# Data set on crystals that contain oxygen: band gap and volume per atom

Calculated values of band gap and volume per atom are given for 14 crystals that contain oxygen. All calculations were carried out in VASP at the PBE level.

| crystal | structure | band gap (eV) | volume per atom (Å³) |
|---|---|---|---|
| CO2 | P4_32_12 | 6.53 | 7.83 |
| LiCrC2O6 | R32 | 1.87 | 10.08 |
| MoO2 | fluorite | 0.52 | 10.14 |
| Zn2BeO3 | Imm2 | 1.70 | 10.32 |
| Sc2HfPbO6 | P4/mmm | 0.81 | 12.88 |
| Ti3Bi4O12 | C2/m | 1.80 | 13.44 |
| MgZnSn2O4 | Pmmm | 0.00 | 13.96 |
| MgZn2SnO4 | P-42m | 0.78 | 14.02 |
| MnZnPb2O4 | P4/mmm | 0.00 | 15.69 |
| La5AlO9 | R3 | 3.92 | 16.08 |
| SiGeSn2O8 | C2 | 2.62 | 17.58 |
| Li4Se6CO | P31m | 0.00 | 18.68 |
| ZrSiSnO6 | P2 | 3.47 | 20.66 |
| GeSnO4 | P6_3mc | 1.81 | 25.18 |

The volumes per atom range from 7.83 Å³ for CO2 to 25.18 Å³ for GeSnO4. For the crystals listed here, the band gap and the volume per atom appear to be unrelated.

No statement on the synthesis of these crystals is implied by the calculations, and a number of them are hypothetical.